## A table of carbon-doped crystals and their distance to the site's neighbours and change in volume per atom

The table below lists the distance to the site's neighbours and change in volume per atom of 7 carbon-doped crystals. All values were calculated with GFN1-xTB in tblite.

```json
[
  {"crystal": "BN", "crystal structure": "Cmc2_1", "defect": "C-doped, +1.6% biaxial strain in the (11-20) plane, cell of 32 atoms", "mean distance to neighbours (Å)": 1.589, "change in volume (%)": 0.269},
  {"crystal": "Sn", "crystal structure": "diamond", "defect": "C-doped, cell of 32 atoms", "mean distance to neighbours (Å)": 2.210, "change in volume (%)": -5.561},
  {"crystal": "TiN", "crystal structure": "I4/mmm", "defect": "C-doped, +0.75% biaxial strain in the (001) plane, cell of 32 atoms", "mean distance to neighbours (Å)": 2.099, "change in volume (%)": 0.377},
  {"crystal": "Al2Ga3As5", "crystal structure": "Cm", "defect": "C-doped, cell of 30 atoms", "mean distance to neighbours (Å)": 2.086, "change in volume (%)": -3.898},
  {"crystal": "SiGe", "crystal structure": "R-3m", "defect": "C-doped, −1% biaxial strain in the (0001) plane, cell of 28 atoms", "mean distance to neighbours (Å)": 2.235, "change in volume (%)": -1.119},
  {"crystal": "InP", "crystal structure": "I-4m2", "defect": "C-doped, −1.5% biaxial strain in the (001) plane, cell of 32 atoms", "mean distance to neighbours (Å)": 2.284, "change in volume (%)": -2.007},
  {"crystal": "Si7Sn", "crystal structure": "P-43m", "defect": "C-doped, cell of 32 atoms", "mean distance to neighbours (Å)": 2.095, "change in volume (%)": -3.846}
]
```

Of all the crystals in the table, C-doped InP has the largest distance to the site's neighbours, 2.284 Å, and C-doped BN has the smallest, 1.589 Å. For this set of crystals, there is no clear link between the change in volume per atom and the distance to the site's neighbours.